Listed here are 13 crystals of space group R-3m with their density of states near the Fermi level and Fermi velocity. These are calculated values, obtained with PBEsol in Quantum ESPRESSO, not measurements. The mean atomic mass needs no calculation of this kind, since it is fixed by the formula of each crystal.

```
crystal  DOS within 0.2 eV of the Fermi level (states/eV per atom)  mean atomic mass (u)  mean Fermi velocity (×10⁵ m/s)
Cu                                                             0.3                  63.5                           10.07
InPd                                                           0.4                 110.6                            8.66
Zr2CN                                                          0.3                  52.1                            8.17
HgSnSe2                                                        0.4                 119.3                            7.45
InNi                                                           0.5                  86.8                            6.11
Cu2PF                                                          0.3                  44.3                            5.81
TiSnC2                                                         0.2                  47.6                            5.18
PtRu3                                                          1.0                 124.6                            5.17
ZrTa                                                           1.4                 136.1                            5.07
Sc2SeS                                                         0.5                  50.2                            4.25
CuAuO2                                                         0.5                  73.1                            3.34
Co2PI                                                          0.7                  68.9                            2.60
LiFeO2                                                         0.8                  23.7                            0.51
```

The Fermi velocity and the density of states near the Fermi level tend to run in opposite directions here. Where the Fermi velocity is higher, the density of states near the Fermi level is mostly lower. Compare InPd with TiSnC2: the Fermi velocity of InPd is higher (8.66 ×10⁵ m/s against 5.18 ×10⁵ m/s), while its density of states near the Fermi level is higher (0.4 states/eV per atom against 0.2 states/eV per atom). This runs against the tendency. Another case that does not follow the tendency involves PtRu3 and CuAuO2. With 5.17 ×10⁵ m/s, the Fermi velocity of PtRu3 is higher than the 3.34 ×10⁵ m/s of CuAuO2, while the density of states near the Fermi level of PtRu3 is higher, 1.0 states/eV per atom against 0.5 states/eV per atom.